# Fermi velocity, formation energy and density of crystals that contain titanium from calculation

The following table reports calculated Fermi velocity, formation energy and density for 9 crystals that contain titanium, obtained with PBE in Quantum ESPRESSO.

```
crystal  structure  mean Fermi velocity (×10⁵ m/s)  formation energy (eV/atom)  density (g/cm³)
Ti2HF        P-4m2                            2.11                      −1.091              4.2
HfTi3         Pmmm                            2.68                       0.080              7.1
TiNbAl2       R-3m                            2.87                      −0.147              4.7
TiCoCu2       P4mm                            3.24                      −0.098              7.7
TiAgRuW       P4mm                            3.37                       0.035             11.3
ZrTiGe2      P-6m2                            3.72                      −0.616              6.2
TiFe     CsCl type                            4.21                      −0.414              6.7
TiBeB        P-6m2                            4.79                      −0.546              3.8
TiTaMo2    Heusler                            4.87                      −0.111             10.7
```

Among the crystals considered, TiAgRuW has the highest density (11.3 g/cm³), whereas TiBeB has the lowest density (3.8 g/cm³). In general, the formation energy increases with the density, so that a higher density mostly goes along with a higher formation energy. For TiTaMo2 and HfTi3 the trend is reversed: TiTaMo2 has the higher density of the two (10.7 g/cm³ against 7.1 g/cm³), while its formation energy is lower (−0.111 eV/atom against 0.080 eV/atom).